Crystals of space group P-42m: band gap and mean nearest-neighbour distance

8 crystals of space group P-42m listed. Their band gap and mean nearest-neighbour distance were calculated with PBEsol, run in SIESTA. The mean atomic mass column comes from the formula, not from the calculations. PBEsol usually gives band gaps smaller than measured. Whether each of these crystals can be made is open. These calculations don't answer it, and some crystals exist only on paper.

| crystal | band gap (eV) | mean nearest-neighbour distance (Å) | mean atomic mass (u) |
|---|---|---|---|
| Mg3Cd3As4 | 0.00 | 2.70 | 71.0 |
| HfTi3O8 | 2.46 | 1.91 | 37.5 |
| Al2InBN4 | 2.06 | 1.78 | 29.5 |
| AlGa2InAs4 | 0.49 | 2.49 | 72.6 |
| ZnCdHg2Te4 | 0.28 | 2.70 | 136.2 |
| ZnCdHg2S4 | 0.52 | 2.42 | 88.4 |
| Mg3Cd3Sb4 | 0.00 | 2.88 | 89.7 |
| Si14GeSn | 0.20 | 2.38 | 36.5 |

Mg3Cd3Sb4 has the largest mean nearest-neighbour distance in the table, 2.88 Å. Al2InBN4 has the smallest, 1.78 Å. Mean atomic mass and mean nearest-neighbour distance tend to rise together here. There are exceptions. Compare ZnCdHg2S4 and Mg3Cd3As4. ZnCdHg2S4 has the higher mean atomic mass, 88.4 u against 71.0 u. But its mean nearest-neighbour distance is smaller, 2.42 Å against 2.70 Å.